**Computed minimum direct gap and density of crystals of space group P-3m1**

The table summarizes the minimum direct gap and density computed for 8 crystals of space group P-3m1, using the PBE method as implemented in VASP 6.6.1.

| crystal | minimum direct gap (eV) | density (g/cm³) |
|---|---|---|
| KInBr2 | 2.737 | 3.43 |
| Sr3Ti2SnO9 | 2.581 | 5.38 |
| Mg2NF | 0.263 | 2.82 |
| CsTlI2 | 3.026 | 4.67 |
| CsInI2 | 2.558 | 4.02 |
| Ba3Zr2HfO9 | 3.506 | 6.77 |
| LaLu2YO6 | 3.174 | 7.12 |
| Mg2ZnN2 | 0.672 | 4.05 |

As a general tendency, crystals whose minimum direct gap is larger also have a higher density. An exception is provided by KInBr2 and Mg2ZnN2: KInBr2 has the larger minimum direct gap (2.737 eV against 0.672 eV), yet its density is lower (3.43 g/cm³ against 4.05 g/cm³). For the 3 crystals that contain oxygen, the density averages 6.42 g/cm³, against 3.80 g/cm³ for all other entries. Among the crystals listed, LaLu2YO6 exhibits the highest density, at 7.12 g/cm³, while Mg2NF exhibits the lowest, at 2.82 g/cm³.